**Antimony-doped crystals: change in volume per atom, substitution energy and distance to the site's neighbours**

The table covers 12 antimony-doped crystals. Its columns give the change in volume per atom, substitution energy and distance to the site's neighbours, as calculated with r2SCAN in the unnamed code.

| crystal | crystal structure | defect | change in volume (%) | substitution energy (eV) | mean distance to neighbours (Å) |
|---|---|---|---|---|---|
| Zn2PN3 | Cmc2_1 | Sb-doped, cell of 36 atoms | 6.8 | 6.00 | 2.311 |
| WSi2 | I4/mmm | Sb-doped, cell of 48 atoms | 2.4 | 7.92 | 2.763 |
| InP | rock salt | Sb-doped, cell of 32 atoms | 2.3 | 0.57 | 2.915 |
| AlRu | CsCl type | Sb-doped, cell of 32 atoms | 2.1 | 1.54 | 2.784 |
| CuAgHgGeTe4 | I-4 | Sb-doped, cell of 32 atoms | 1.9 | 0.62 | 2.861 |
| Sr3Ti2O7 | I4/mmm | Sb-doped, cell of 48 atoms | 1.1 | 6.59 | 1.961 |
| Ge7Sn | Amm2 | Sb-doped, cell of 32 atoms | 1.0 | 0.58 | 2.638 |
| Mg2Si2AsP3 | C2 | Sb-doped, cell of 64 atoms | 0.8 | 0.93 | 2.636 |
| SiGe | P-6m2 | Sb-doped, +0.8% biaxial strain in the (0001) plane, cell of 36 atoms | 0.6 | 1.01 | 2.601 |
| ZrO2 | P2_1/c | Sb-doped, cell of 48 atoms | 0.6 | 8.08 | 2.210 |
| Si3Sn2 | R-3m | Sb-doped, cell of 30 atoms | 0.0 | 0.38 | 2.719 |
| Sr3SnO | Pm-3m | Sb-doped, cell of 35 atoms | -0.4 | -0.46 | 3.662 |

The distance to the site's neighbours and the substitution energy tend to move in opposite directions. A larger distance to the site's neighbours usually goes with a lower substitution energy. Sb-doped WSi2 and Sb-doped SiGe are an exception. Sb-doped WSi2 has the larger distance to the site's neighbours (2.763 Å against 2.601 Å). Yet its substitution energy is higher, at 7.92 eV against 1.01 eV. Averaged over the 3 crystals that contain tin, the substitution energy is 0.17 eV. Averaged over the others, it is 3.70 eV. Only neutral defects are considered. The pure elements serve as the source and sink of the exchanged atoms.